# Results for crystals with the Heusler structure: formation energy, elastic constant C12 and lattice parameter a

The following table holds formation energy, elastic constant C12 and lattice parameter a of 7 crystals with the Heusler structure, as computed with PET-MAD-S 1.6 in UPET 0.3.1.

| crystal | formation energy (eV/atom) | C12 (GPa) | a (Å) |
|---|---|---|---|
| LiInAg2 | -0.21 | 60.4 | 6.5856 |
| TaNbMo2 | -0.15 | 102.8 | 6.4545 |
| LiAlAg2 | -0.22 | 66.3 | 6.2916 |
| Ti2TaW | 0.07 | 156.2 | 6.4382 |
| Li2CuSb | -0.29 | 51.7 | 6.3142 |
| LiGaAg2 | -0.20 | 67.4 | 6.3033 |
| SrLa2In | -0.20 | 36.1 | 8.1070 |

Ti2TaW has the highest formation energy in the table, at 0.07 eV/atom, and Li2CuSb the lowest, at -0.29 eV/atom. The table shows the elastic constant C12 mostly following the formation energy: higher formation energy, higher elastic constant C12. Not every pair follows the pattern. For SrLa2In and LiAlAg2, the formation energies are -0.20 eV/atom and -0.22 eV/atom, so SrLa2In has the higher formation energy, yet the elastic constants C12 are 36.1 GPa and 66.3 GPa, and the elastic constant C12 of SrLa2In is the lower one. Replacing one element by the next heavier member of its group changes the formation energy without a consistent direction: LiAlAg2 -0.22 eV/atom, LiGaAg2 -0.20 eV/atom, LiInAg2 -0.21 eV/atom.